We calculated the net spin moments per atom of 7 crystals of space group P3m1. The method was rev-vdW-DF2, and the program was VASP 6.6.1. The results fill the table below. The atom positions and cell shapes come from an earlier relaxation with PBEsol. The mean atomic mass is not a calculated result. It follows directly from each formula.

| crystal | net moment per atom (μB) | mean atomic mass (u) |
|---|---|---|
| In2Co2Au | 0.23 | 108.9 |
| Ti2Nb3CrN6 | 0.17 | 42.5 |
| TiTa2AlCo8 | 0.25 | 75.7 |
| MnHgTeSe | 1.23 | 115.5 |
| FeCoNi | 1.53 | 57.8 |
| TiAlCo8W2 | 0.25 | 76.2 |
| TiAlCo8Mo2 | 0.32 | 61.5 |

In this set, the net spin moment per atom does not track the mean atomic mass. The two seem unrelated. The net spin moment per atom ranges from 0.17 μB for Ti2Nb3CrN6 up to 1.53 μB for FeCoNi. Split the table in two. The 4 crystals that contain titanium average 0.25 μB in net spin moment per atom, the rest 1.00 μB.